Computed surface energy and mean nearest-neighbour distance for a set of films with (10-11) faces

The following table reports calculated surface energy and mean nearest-neighbour distance for 9 films with (10-11) faces, obtained with PBEsol in VASP.

```
crystal          crystal structure    film  surface energy (J/m²)  mean nearest-neighbour distance (Å)
Rb2CO3(10-11)             P6_3/mcm   4.1 Å                    0.1                               1.7977
Bi(10-11)                     R-3m  11.1 Å                    0.3                               3.0836
Te(10-11)                   P3_221   5.3 Å                    0.4                               2.7753
SrAl2Si2(10-11)              P-3m1   9.7 Å                    0.7                               2.5967
NaNbO3(10-11)                  R-3  17.7 Å                    0.7                               1.9703
Ga2O3(10-11)                  R-3c   6.2 Å                    0.8                               1.8807
Al4Cd(10-11)                  R-3m   7.5 Å                    0.9                               2.7291
Mg3Cd(10-11)              P6_3/mmc   3.7 Å                    0.9                               2.9624
PtTe(10-11)                   R-3m  10.1 Å                    0.9                               2.5707
```

No systematic correlation between the surface energy and the mean nearest-neighbour distance is apparent in these data.